Notes on films with (100) faces: ionisation energy, electron affinity and band gap

The table below covers 11 films with (100) faces. Its columns give the ionisation energy, electron affinity and band gap. None of these values was measured. They come from PBE calculations in GPAW. We did not relax the structures with the same method. That step was done with PBEsol.

```
crystal         crystal structure                    film  ionisation energy (eV)  electron affinity (eV)  band gap (eV)
HfSnS4(100)                  P2_1                  18.6 Å                   6.457                     5.8           0.64
TiO2(100)                P4_2/mnm                   4.6 Å                   7.986                     4.7           3.34
IrSbTe(100)                Pca2_1                  16.0 Å                   4.787                     4.5           0.25
AlPO4(100)                    I-4                   7.6 Å                   8.091                     4.4           3.72
Al2InAsP2(100)               Imm2                   8.0 Å                   5.328                     4.0           1.33
LiSnSb(100)                Cmc2_1                   8.5 Å                   4.221                     3.7           0.49
AlIn4Sb5(100)                Imm2                   9.1 Å                   4.472                     3.7           0.81
ZrTiO4(100)                Pmn2_1                   3.9 Å                   7.482                     3.4           4.08
Y2Si3N4O3(100)            P-42_1m                   3.8 Å                   4.974                     2.4           2.57
Na5Br2Cl3(100)               C2/m                   9.1 Å                   6.411                     2.1           4.34
HfO2(100)                       –  9 Å, Hf at the surface                   5.030                     1.8           3.24
```

Crystals with a higher ionisation energy tend to have a larger band gap as well. Compare HfSnS4(100) with Y2Si3N4O3(100). The ionisation energy is 6.457 eV for HfSnS4(100) and 4.974 eV for Y2Si3N4O3(100). By the tendency, you would expect the opposite of what we find: the band gap of HfSnS4(100) is smaller, 0.64 eV against 2.57 eV. Compare HfSnS4(100) with Na5Br2Cl3(100). The ionisation energy is almost equal (6.457 eV and 6.411 eV). The band gap is not: 0.64 eV for HfSnS4(100), 4.34 eV for Na5Br2Cl3(100). AlPO4(100) has the highest ionisation energy in the table, at 8.091 eV. LiSnSb(100) has the lowest ionisation energy, at 4.221 eV. The 3 crystals that contain antimony have a mean ionisation energy of 4.493 eV. For the others the mean is 6.470 eV.